We calculated band gap, volume per atom and formation energy for 9 crystals that contain titanium with MS2 in GPAW 26.7.0, and the results are collected in the table below.

```
crystal                band gap (eV)  volume per atom (Å³)  formation energy (eV/atom)
TiSiO4 (Cmmm)                   1.50                   9.2                      -2.814
TiN (rock salt)                 0.00                   9.5                      -1.817
TiO2 (P4_2/nmc)                 2.86                   9.8                      -3.017
Na2TiWO6 (R3)                   2.49                  11.3                      -2.429
TiCo2Ir (P4/mmm)                0.00                  12.2                      -0.454
TiRu (CsCl type)                0.00                  14.4                      -0.811
TiV (WC type)                   0.00                  15.3                       0.219
TiAl2W (Cmmm)                   0.00                  15.4                      -0.195
TiRhAs (half-Heusler)           1.09                  16.7                      -0.903
```

Sorting by formation energy mostly sorts by volume per atom as well: crystals with a higher formation energy generally show a larger volume per atom. TiCo2Ir goes against this: its formation energy is higher than that of TiRhAs (-0.454 eV/atom against -0.903 eV/atom), yet its volume per atom is smaller (12.2 Å³ against 16.7 Å³). Averaged over the 3 crystals that contain oxygen, the volume per atom is 10.1 Å³. The others average 13.9 Å³.